Calculations with r2SCAN in VASP gave the densities of states near the Fermi level shown here. The table contains 12 crystals of two elements. Before these calculations, all structures were relaxed with PBEsol. Unlike the other columns, the mean atomic mass is fixed by the formula.

```
crystal   structure  mean atomic mass (u)  DOS within 0.2 eV of the Fermi level (states/eV per atom)
CoNi3          Cmmm                 58.75                                                       0.98
HfN         WC type                 96.25                                                       0.75
NiCu3        P4/mmm                 62.33                                                       0.50
PtRu2         P-3m1                132.41                                                       1.06
FeNi3    Cu3Au type                 57.98                                                       0.59
RuMo           Amm2                 98.51                                                       1.03
NiTe      NiAs type                 93.15                                                       0.58
AlRu7        I4/mmm                 91.81                                                       1.07
NiAu4         Im-3m                169.31                                                       0.61
Re7W           Pmmm                185.91                                                       0.74
Cr3Se4         C2/m                 67.41                                                       0.24
Ta3B2        P4/mbm                112.89                                                       0.26
```

No clear link between the mean atomic mass and the density of states near the Fermi level appears in these data. Among these crystals, the density of states near the Fermi level is highest for AlRu7 (1.07 states/eV per atom). It is lowest for Cr3Se4 (0.24 states/eV per atom).